Density, band gap, formation energy and volume per atom of crystals of four elements

HSE06 calculations with the unnamed code were performed for 9 crystals of four elements, and the resulting density, band gap, formation energy and volume per atom are given in the table.

```
crystal	structure	density (g/cm³)	band gap (eV)	formation energy (eV/atom)	volume per atom (Å³)
Ta3VCN3	P3m1	13.1	0.0	-1.008	10.30
TaAlMoC	P6_3mc	9.6	0.0	-0.419	13.62
ZnCd3Hg2O6	Cm	8.6	1.5	-0.831	14.41
Hf2SiGeO8	I-4m2	7.2	6.9	-2.984	11.21
TiNbSi3Ge	C2	5.7	0.0	-0.546	14.57
SiGe6Sn4C	Cm	5.5	0.0	0.270	23.91
YScAg2S4	Cmm2	4.8	2.0	-1.454	20.57
KSrZr2O6	P4/mmm	4.7	0.0	-2.867	14.34
Al5Ga3As4N4	Cm	4.4	0.0	-0.247	16.65
```

The densities range from 4.4 g/cm³ for Al5Ga3As4N4 to 13.1 g/cm³ for Ta3VCN3. A broad inverse correlation between density and volume per atom is observed, with a higher density mostly going together with a smaller volume per atom.

An exception is provided by TiNbSi3Ge and KSrZr2O6: TiNbSi3Ge has the higher density (5.7 g/cm³ against 4.7 g/cm³), yet its volume per atom is larger (14.57 Å³ against 14.34 Å³). The mean atomic mass of TiNbSi3Ge, 49.6 u, exceeds that of KSrZr2O6, 40.5 u, and this is why TiNbSi3Ge is the denser crystal even though its volume per atom is larger. A similar exception is presented by SiGe6Sn4C and Al5Ga3As4N4. For SiGe6Sn4C, a higher density was calculated (5.5 g/cm³, compared with 4.4 g/cm³ for Al5Ga3As4N4), but the volume per atom obtained for SiGe6Sn4C (23.91 Å³) is larger than that of Al5Ga3As4N4, which amounts to 16.65 Å³. SiGe6Sn4C is found to be denser than Al5Ga3As4N4, although its volume per atom is larger. This is explained by the heavier atoms of SiGe6Sn4C, with a mean atomic mass of 79.2 u against 43.7 u. A mean density of 9.4 g/cm³ is found for the 3 crystals that contain carbon, and of 5.9 g/cm³ for the others.